### Calculated values of longitudinal speed of sound and maximum zone-centre phonon frequency without LO shift across crystals that contain zinc

Using VASP 6.6.1 at the PBE level, we calculated the longitudinal speed of sound and maximum zone-centre phonon frequency without LO shift of 17 crystals that contain zinc. The results are tabulated below.

| crystal | structure | longitudinal speed of sound (km/s) | max. phonon at Γ, no LO shift (cm⁻¹) |
|---|---|---|---|
| BaZn | CsCl type | 2.919 | 97.2 |
| La2ZnAu | P4/mmm | 3.146 | 111.1 |
| Zn3Au | Cu3Au type | 3.253 | 165.6 |
| ZnCdTe2 | Pmc2_1 | 3.346 | 168.6 |
| ZnCdSe2 | P3m1 | 3.762 | 195.2 |
| Zn2Cd3TeSe4 | Cm | 3.638 | 195.5 |
| Zn2Cd2TeSe3 | Pmm2 | 3.681 | 195.8 |
| Zn2TeSe | R3m | 3.923 | 198.6 |
| ZnIn2Se4 | I-4 | 3.165 | 201.4 |
| ZnCd4TeSe4 | R3m | 3.461 | 209.7 |
| Zn2TeS | R3m | 4.223 | 280.9 |
| MgZn2CdSe4 | P-42m | 4.072 | 284.2 |
| ZnCdHgS3 | P3m1 | 3.899 | 305.9 |
| Mg4ZnS5 | C2/m | 6.829 | 312.4 |
| HfZnP2 | R3m | 3.885 | 362.2 |
| MgZnO2 | P4/mmm | 7.371 | 482.4 |
| Zn4SiSnO8 | F-43m | 6.049 | 722.0 |

At 722.0 cm⁻¹, the maximum zone-centre phonon frequency without LO shift of Zn4SiSnO8 is the highest in the set. At the other end, BaZn has a maximum zone-centre phonon frequency without LO shift of 97.2 cm⁻¹. The maximum zone-centre phonon frequency without LO shift and the longitudinal speed of sound broadly move together: crystals with a higher maximum zone-centre phonon frequency without LO shift mostly show a higher longitudinal speed of sound. The tendency does not hold for ZnIn2Se4 and ZnCdSe2. The maximum zone-centre phonon frequency without LO shift is 201.4 cm⁻¹ for ZnIn2Se4 and 195.2 cm⁻¹ for ZnCdSe2, while the longitudinal speed of sound is 3.165 km/s and 3.762 km/s respectively, so the longitudinal speed of sound of ZnIn2Se4 is lower.